## Distance to the site's neighbours, maximum atomic spin moment and change in volume per atom across point defects in crystals that contain barium

The table below lists distance to the site's neighbours, maximum atomic spin moment and change in volume per atom for 13 point defects in crystals that contain barium. These are calculated values, obtained with PBEsol using Quantum ESPRESSO.

| crystal | crystal structure | defect | mean distance to neighbours (Å) | max. spin moment of an atom (μB) | change in volume (%) |
|---|---|---|---|---|---|
| Ba2HF3 | R3m | S-doped, cell of 24 atoms | 2.872 | 0.32 | 5.03 |
| BaO2 | I4/mmm | 25% F | 2.135 | 0.72 | 3.82 |
| BaBrF | P4/nmm | 25% Te | 3.533 | 0.57 | 3.51 |
| Ba2NbFeO6 | P4/mmm | 16.7% F | 2.055 | 3.37 | 1.85 |
| Ba2MnMoO6 | Fm-3m | 16.7% N | 1.894 | 2.90 | 1.46 |
| BaSrHf2O6 | Cmmm | 8.33% N | 2.142 | 0.58 | 1.06 |
| BaPS3 | P2_1/c | 12.5% Ge | 2.251 | 0.07 | 0.94 |
| Ba3Ti2O7 | Fmm2 | N-doped, cell of 24 atoms | 2.061 | 0.61 | 0.52 |
| BaZrO3 | Cmmm | 16.7% N, +0.8% biaxial strain in the (110) plane | 2.162 | 0.62 | 0.46 |
| BaO | rock salt | N-doped, cell of 32 atoms | 2.784 | 0.72 | 0.36 |
| BaIF | P4/nmm | 12.5% O | 2.616 | 0.43 | 0.01 |
| Ba4Nb2O9 | P6_3/m | K-doped, cell of 30 atoms | 2.600 | 0.11 | -0.62 |
| BaYFeCuO5 | P4mm | 5% N | 1.716 | 3.13 | -0.65 |

On the whole, the distance to the site's neighbours goes down as the maximum atomic spin moment goes up: where the maximum atomic spin moment is larger, the distance to the site's neighbours is usually smaller. BaBrF with 25% Te goes against this. Its maximum atomic spin moment is larger than that of BaPS3 with 12.5% Ge (0.57 μB against 0.07 μB), yet its distance to the site's neighbours is larger (3.533 Å against 2.251 Å). BaSrHf2O6 with 8.33% N and N-doped BaO break the pattern as well. Although N-doped BaO has the larger maximum atomic spin moment (0.72 μB, compared with 0.58 μB for BaSrHf2O6 with 8.33% N), its distance to the site's neighbours of 2.784 Å is larger than the 2.142 Å of BaSrHf2O6 with 8.33% N. BaBrF with 25% Te and BaSrHf2O6 with 8.33% N almost match in maximum atomic spin moment (0.57 μB, 0.58 μB), and still the distance to the site's neighbours separates them clearly (3.533 Å, 2.142 Å). The mean maximum atomic spin moment is 1.42 μB for the 9 crystals that contain oxygen and 0.35 μB for all the others.